The table lists estimated Vickers hardness, bulk modulus and Debye temperature for 9 crystals of 5 elements. All values were calculated with MACE-MPA-0 in MACE. Whether each crystal can be made is not shown by calculations like these. Some may exist only on paper.

```
crystal,structure,estimated Vickers hardness (GPa),bulk modulus (GPa),elastic Debye temperature (K)
Al2GaInP2N2,Pm,5.9,102.41,402
Al2Ga2InAsP4,Cm,6.0,82.73,383
Al2Ga4SbAs2P3,Cm,5.4,74.33,342
Al8In2Sb2As3P5,Cm,4.9,73.99,341
AlGaInAsP2,Cm,5.1,73.33,334
Ga4B2SbAsP4,C222,4.6,70.76,322
Al2In2SbAs2P,Pmm2,4.1,61.81,274
Ga2In4SbAs2P3,Cm,3.8,57.49,252
AlGaInSb2As,Cm,3.7,50.04,239
```

Bulk modulus and Debye temperature put these crystals in exactly the same order. For Debye temperature, the top value is 402 K, for Al2GaInP2N2. The bottom value is 239 K, for AlGaInSb2As.